# Calculated values of density of states near the Fermi level and net spin moment per atom for films that contain iron

The table below lists the density of states near the Fermi level and net spin moment per atom of 10 films that contain iron, as they were calculated with PBE in FLEUR.

```
crystal          crystal structure                     film  DOS within 0.2 eV of the Fermi level (states/eV per atom)  net moment per atom (μB)
LiCdFe2As2(100)                  –   8 Å, Cd at the surface                                                        0.7                      0.63
Ga2Fe3Pt3(111)                   –   8 Å, Pt at the surface                                                        0.7                      1.04
Mn2Fe3Ni5(101)                   –  10 Å, Mn at the surface                                                        0.8                      1.84
FeRh2Sb(100)                I4/mmm                    8.1 Å                                                        0.8                      0.92
Fe4Ag(111)                       –   8 Å, Ag at the surface                                                        0.8                      2.01
Fe3Co2(0001)                     –   8 Å, Co at the surface                                                        0.8                      2.29
FeRh(110)                CsCl type                   10.6 Å                                                        0.9                      2.12
Mn2Fe2Ni(001)                    –   7 Å, Mn at the surface                                                        0.9                      2.80
Fe2Ni(001)                  I4/mmm                   16.7 Å                                                        0.9                      1.97
FeCo(010)                   P2_1/m                   16.0 Å                                                        0.9                      2.23
```

The largest net spin moment per atom in the table was that of Mn2Fe2Ni(001), 2.80 μB, and the smallest was that of LiCdFe2As2(100), 0.63 μB. In most cases, a crystal with a higher density of states near the Fermi level than another also had a larger net spin moment per atom. One exception was Fe2Ni(001): its density of states near the Fermi level was higher than that of Fe3Co2(0001) (0.9 states/eV per atom against 0.8 states/eV per atom), yet its net spin moment per atom, 1.97 μB, was smaller than the 2.29 μB of Fe3Co2(0001).